### Computed density, effective hole mass and volume per atom for a set of crystals that contain titanium

Listed here are 12 crystals that contain titanium together with their density, effective hole mass and volume per atom, as calculated in GPAW at the PBEsol level.

| crystal | density (g/cm³) | hole mass (mₑ) | volume per atom (Å³) |
|---|---|---|---|
| BaCaTi2O6 (Pm) | 5.04 | 1.2 | 12.152 |
| TiGeN2O (P2_1) | 3.53 | 2.6 | 15.493 |
| Ba2TiPbO6 (Fm-3m) | 7.42 | 1.1 | 14.000 |
| HfTiPb2O6 (Fm-3m) | 9.41 | 0.4 | 12.998 |
| HfTi2SnO8 (P3m1) | 2.69 | 1.5 | 26.820 |
| CaTiPb2O6 (P4mm) | 7.12 | 0.7 | 13.947 |
| HfTiPb2O6 (R3m) | 9.25 | 0.6 | 13.222 |
| SrHfTiPbO6 (Pmm2) | 7.76 | 0.5 | 13.209 |
| Y2HfTiO7 (Cm) | 5.10 | 1.5 | 15.270 |
| ZrTiSi2N4O2 (P1) | 3.27 | 1.8 | 14.381 |
| TiO2 (rutile) | 4.26 | 2.8 | 10.384 |
| Mg2TiGeO6 (R3) | 4.38 | 1.6 | 10.049 |

Where the effective hole mass is larger, the density is usually lower, although the relation is not strict. The tendency does not hold for TiO2 and HfTi2SnO8. Although TiO2 has a larger effective hole mass (2.8 mₑ, against 1.5 mₑ for HfTi2SnO8), its density of 4.26 g/cm³ is higher than the 2.69 g/cm³ of HfTi2SnO8. The highest density here belongs to HfTiPb2O6 (Fm-3m) (9.41 g/cm³), and the lowest to HfTi2SnO8 (2.69 g/cm³).